**Calculated formation energy and density of states near the Fermi level for crystals of space group R-3m that contain sulfur**

Here are formation energy and density of states near the Fermi level for 10 crystals of space group R-3m that contain sulfur. Every value was calculated with r2SCAN, using the unnamed plane-wave code.

```
crystal,formation energy (eV/atom),DOS within 0.2 eV of the Fermi level (states/eV per atom)
Ir3Sn2S2,-0.3137,0.36
Hf2Ni3S2,-0.5875,0.59
Cd4TeS3,-0.6203,0.13
Rh3Sn2S2,-0.5621,0.61
Sc2SeS,-2.0060,0.49
Mg3Sn2S2,-0.4074,0.34
In2Ni3S2,-0.4989,0.41
Ni3SnPbS2,-0.3860,0.51
Sc2AsS,-1.9042,0.37
Ta2CS,-0.7919,0.36
```

Of all entries, Rh3Sn2S2 shows the highest density of states near the Fermi level, 0.61 states/eV per atom, and Cd4TeS3 the lowest, 0.13 states/eV per atom. No clear trend links formation energy to density of states near the Fermi level in this set. The 3 crystals that contain nickel have a mean density of states near the Fermi level of 0.50 states/eV per atom, the others one of 0.38 states/eV per atom.